### Crystals that contain gallium: calculated formation energy and minimum direct gap

For 7 crystals that contain gallium I calculated the formation energy and minimum direct gap with vdW-DF3-opt1, running the calculations in Quantum ESPRESSO. The results are in the table that follows.

```
crystal   structure  formation energy (eV/atom)  minimum direct gap (eV)
GaN        P4_2/mnm                       −0.57                     1.79
Ga2TeSeS         Cc                       −0.54                     1.74
AgGaS2          R3m                       −0.44                     0.71
GaAlAs2       I-42d                       −0.40                     1.02
AgGaS2         P3m1                       −0.48                     1.01
GaAlP2        I-42d                       −0.53                     1.56
GaB2SbP2       P3m1                        0.03                     0.45
```

- A higher formation energy usually goes with a smaller minimum direct gap here.
- Compare GaAlAs2 with AgGaS2 (R3m). Although GaAlAs2 has the higher formation energy, −0.40 eV/atom against −0.44 eV/atom, its minimum direct gap of 1.02 eV is larger than that of AgGaS2 (R3m), 0.71 eV.
- I find the highest formation energy for GaB2SbP2, 0.03 eV/atom, and the lowest for GaN, −0.57 eV/atom.